In the following table, 6 crystals that contain arsenic are compared by their Young's modulus, elastic constant C13 and minimum direct gap, as calculated with PBEsol+D3 in SIESTA.

```
crystal           Young's modulus (GPa)  C13 (GPa)  minimum direct gap (eV)
AlGa2As3 (P3m1)                     105       36.7                     0.87
Ca2AsCl (R-3m)                       60       25.8                     1.61
AlTlAsP (R3m)                        80       36.1                     0.30
MgBe2As2 (P-3m1)                    104       24.1                     2.56
Al3SbAsP (P3m1)                      93       37.3                     0.69
Ca2AsBr (R-3m)                       62       26.6                     1.73
```

At 2.56 eV, MgBe2As2 has the largest minimum direct gap in the table, and AlTlAsP, at 0.30 eV, has the smallest. In most cases, a crystal with a larger minimum direct gap than another has the lower elastic constant C13 of the two. The tendency does not hold for AlGa2As3 and AlTlAsP: AlGa2As3 has the larger minimum direct gap of the two, 0.87 eV against 0.30 eV, but its elastic constant C13, 36.7 GPa, is higher than that of AlTlAsP, 36.1 GPa. A mean minimum direct gap of 0.62 eV is found for the 3 crystals that contain aluminium, against 1.97 eV for all others in the table.